Crystals that contain sulfur compared by minimum direct gap, median optical transition energy and refractive index at 193 nm

The 7 crystals that contain sulfur in the table below are compared by their minimum direct gap, median optical transition energy and refractive index at 193 nm. Every entry is a calculated value, obtained with r2SCAN+rVV10 as implemented in VASP.

```
crystal  structure  minimum direct gap (eV)  median optical transition energy (eV)  refractive index at 193 nm
PbS           Cmcm                     1.46                                    3.6                        1.24
CdS      rock salt                     2.38                                    5.0                        1.62
ZrS2     CdI2 type                     1.81                                    4.6                        2.12
CaAg2S2      P-3m1                     1.24                                    5.7                        2.13
PdGeS3        C2/m                     1.68                                    4.7                        2.21
SnS2        P6_3mc                     1.85                                    5.8                        2.43
HfS2      P6_3/mmc                     1.22                                    5.5                        2.53
```

The highest refractive index at 193 nm in the table belongs to HfS2 (2.53), the lowest to PbS (1.24). There is a general tendency for the median optical transition energy to be higher where the refractive index at 193 nm is higher. The trend fails for ZrS2 against CdS: ZrS2 leads in refractive index at 193 nm (2.12 against 1.62), but its median optical transition energy is lower (4.6 eV against 5.0 eV). Although their refractive indices at 193 nm are almost equal (2.12 for ZrS2, 2.13 for CaAg2S2), the two differ markedly in median optical transition energy, at 4.6 eV and 5.7 eV.